This table holds calculated maximum atomic spin moments for 9 crystals that contain zirconium. The calculations used HSEsol and were run in VASP. For the structures, I used the result of a relaxation with r2SCAN done before these runs. The mean atomic mass in the table is not a result of the calculations. It follows from the formula of each crystal.

\begin{tabular}{lrr}
\hline
crystal & mean atomic mass (u) & max. spin moment of an atom (μB) \\
\hline
ZrCrO3 (Pnma) & 38.24 & 3.708 \\
ZrVN2 (P4/mmm) & 42.55 & 1.888 \\
BaZrFe2O6 (P4/mmm) & 43.62 & 4.234 \\
ZrHfNbVO8 (I-4) & 45.13 & 1.849 \\
ZrHf2VO8 (Cmmm) & 52.26 & 0.984 \\
ZrHfCrN3 (P3m1) & 60.62 & 2.706 \\
ZrTiFe2Pb2Bi2O12 (C2) & 63.76 & 4.134 \\
ZrFePbBiO6 (Imm2) & 65.92 & 4.143 \\
ZrRuPb2O6 (Fm-3m) & 70.27 & 1.482 \\
\hline
\end{tabular}

At the top of the maximum atomic spin moment range is BaZrFe2O6 with 4.234 μB, and at the bottom is ZrHf2VO8 with 0.984 μB. In this table, the maximum atomic spin moment and the mean atomic mass show no clear relation. The 3 crystals that contain iron have a mean maximum atomic spin moment of 4.170 μB, the others a mean of 2.103 μB.